We report the defect formation energy and maximum atomic spin moment of 14 point defects in crystals that contain yttrium. All values were obtained from PBEsol calculations performed with the unnamed plane-wave code.

| crystal | crystal structure | defect | defect formation energy (eV) | max. spin moment of an atom (μB) |
|---|---|---|---|---|
| TbYGa4 | P6/mmm | Ga vacancy, cell of 23 atoms | 1.8 | 5.91 |
| SmY | P-6m2 | Y vacancy (site 1 of 2), cell of 31 atoms | 1.8 | 6.04 |
| YMnCo | Imma | Co vacancy, cell of 35 atoms | 2.3 | 2.32 |
| YNbO4 | P2/c | Y interstitial, cell of 25 atoms | 2.7 | 0.18 |
| YSc2InO6 | R3 | In interstitial, cell of 41 atoms | 6.2 | 0.07 |
| YGaO3 | R32 | Ga vacancy, cell of 39 atoms | 8.0 | 0.19 |
| BaY2O4 | spinel | Ba vacancy, cell of 27 atoms | 8.8 | 0.38 |
| YNbGe2O8 | I-4 | Ge vacancy (site 2 of 2), cell of 23 atoms | 10.7 | 0.60 |
| Y2Mn2O7 | Fd-3m | Y vacancy, cell of 43 atoms | 11.2 | 2.41 |
| LaLuY2O6 | Pm | Y vacancy (4-fold site), cell of 29 atoms | 12.1 | 0.48 |
| La5YO9 | Cm | La vacancy (site 1 of 5), cell of 44 atoms | 12.5 | 0.23 |
| LaY3O6 | P3m1 | Y vacancy (site 2 of 3), cell of 29 atoms | 13.3 | 0.36 |
| Y2Ti2O7 | Fd-3m | Ti vacancy, cell of 43 atoms | 15.4 | 0.75 |
| LuYSi2O7 | C2 | Si vacancy, cell of 32 atoms | 16.0 | 0.87 |

- Of all entries, the Y vacancy in SmY shows the largest maximum atomic spin moment, 6.04 μB, whereas the maximum atomic spin moment of the In interstitial in YSc2InO6, 0.07 μB, is the smallest.
- For the crystals listed, the defect formation energy shows no evident dependence on the maximum atomic spin moment.
- Averaged over the 11 crystals that contain oxygen, the maximum atomic spin moment is 0.59 μB. The other crystals average 4.76 μB.

All defects are neutral, and their energies refer to the exchange of atoms with the pure elements.